### A comparison of shear modulus, bulk modulus and longitudinal speed of sound across crystals of space group Pc

Listed below are the shear modulus, bulk modulus and longitudinal speed of sound of 8 crystals of space group Pc, each of them calculated at the PBEsol level with the unnamed plane-wave code.

```
crystal,shear modulus (GPa),bulk modulus (GPa),longitudinal speed of sound (km/s)
PdPtCl4,4.5,8.95,1.71
PdPtBr4,6.9,10.85,1.77
PdPtI4,9.9,12.53,1.90
Ga2CuAgTe3Se,20.2,53.38,3.68
Y3InO6,63.7,157.00,6.40
Mg2GeSnN4,70.2,138.89,6.97
Mg2SiGeN4,92.9,166.08,8.74
TaNbP2,120.3,210.49,6.43
```

The highest bulk modulus in the table is found for TaNbP2, namely 210.49 GPa, and the lowest for PdPtCl4, namely 8.95 GPa. On the whole, crystals with a higher bulk modulus also tend to have a higher shear modulus, although the tendency is not without exceptions. Y3InO6 runs against this tendency: its bulk modulus of 157.00 GPa is higher than that of Mg2GeSnN4 (138.89 GPa), yet its shear modulus, 63.7 GPa, is lower than the 70.2 GPa found for Mg2GeSnN4. The mean bulk modulus is 10.78 GPa among the 3 crystals that contain palladium and 145.17 GPa among those that do not.